Using UPET, the transverse speed of sound, longitudinal speed of sound, volume per atom and Poisson's ratio of 9 crystals that contain lanthanum were calculated with PET-OMAD-S. The results are set out in the table below.

```
crystal      structure  transverse speed of sound (km/s)  longitudinal speed of sound (km/s)  volume per atom (Å³)  Poisson's ratio
LaAgPb5         P4/mmm                             0.801                                2.28                28.974            0.429
SrLa3       Cu3Au type                             1.149                                2.35                37.394            0.343
LaSn2Pb         P4/mmm                             1.309                                2.90                27.594            0.371
La2SbAs         P4/mmm                             1.420                                3.71                31.546            0.414
LaCuO2            R-3m                             1.795                                5.06                18.006            0.428
LiLaCdSbAs        Pmmm                             1.853                                3.55                23.343            0.312
La4P3Se          Pm-3m                             1.944                                4.05                27.044            0.350
LaRh2Si2        I4/mmm                             3.108                                5.46                17.129            0.260
LaSc4InN6         C2/m                             3.895                                6.95                12.551            0.271
```

On the whole, the volume per atom is smaller where the transverse speed of sound is higher, though the tendency is not without exceptions. The tendency has exceptions. One is La4P3Se, which has a higher transverse speed of sound than LaCuO2 (1.944 km/s against 1.795 km/s) but a volume per atom of 27.044 Å³, larger than the 18.006 Å³ of LaCuO2. The volume per atom ranges from 12.551 Å³ for LaSc4InN6 to 37.394 Å³ for SrLa3.